Maximum atomic spin moment and density of states near the Fermi level in films with (111) faces

The following table gives maximum atomic spin moment and density of states near the Fermi level for 10 films with (111) faces. Each value is a calculated one. The method is LDA, and the program is VASP. All structures were first relaxed with PBEsol. The calculations here used those structures.

| crystal | crystal structure | film | max. spin moment of an atom (μB) | DOS within 0.2 eV of the Fermi level (states/eV per atom) |
|---|---|---|---|---|
| Co(111) | fcc | 8.0 Å | 1.649 | 0.874 |
| MnBe3(111) | Cu3Au type | 5.6 Å | 0.001 | 0.740 |
| Ti4V2Ni3(111) | – | 10 Å, V at the surface | 1.670 | 1.418 |
| TiCo3(111) | – | 8 Å, Co at the surface | 1.080 | 1.393 |
| Ti2Co3Pt3(111) | – | 8 Å, Pt at the surface | 0.845 | 1.091 |
| CoPt3(111) | – | 11 Å, Co at the surface | 1.906 | 1.530 |
| Zn2Co3Pt15(111) | – | 11 Å, Zn at the surface | 1.847 | 1.355 |
| Fe(111) | bcc | 7.2 Å | 2.589 | 1.389 |
| Ti2V7(111) | – | 8 Å, Ti at the surface | 0.000 | 1.774 |
| Fe3Pt(111) | Cu3Au type | 8.5 Å | 2.673 | 1.350 |

There is no clear trend between the density of states near the Fermi level and the maximum atomic spin moment among these crystals.